Calculated density, maximum zone-centre phonon frequency without LO shift and volume per atom for elemental crystals

Scope: 6 elemental crystals. Quantities: density, maximum zone-centre phonon frequency without LO shift and volume per atom. All were calculated with WC in GPAW 26.7.0.

```
crystal,density (g/cm³),"max. phonon at Γ, no LO shift (cm⁻¹)",volume per atom (Å³)
C (diamond),3.550,1304,5.62
Ti (hcp),4.757,203,16.71
Si (Ia-3),2.582,455,18.07
Si (diamond),2.321,509,20.10
Ge (diamond),5.242,288,23.01
Sn (diamond),5.666,184,34.79
```

- Sorting by maximum zone-centre phonon frequency without LO shift roughly reverses the order by density. A higher maximum zone-centre phonon frequency without LO shift mostly means a lower density.
- The trend fails for C and Si (Ia-3). Of the two, C has the higher maximum zone-centre phonon frequency without LO shift, at 1304 cm⁻¹ against 455 cm⁻¹. Yet its density of 3.550 g/cm³ is higher than the 2.582 g/cm³ of Si (Ia-3).
- The maximum zone-centre phonon frequency without LO shift ranges from 184 cm⁻¹ for Sn to 1304 cm⁻¹ for C.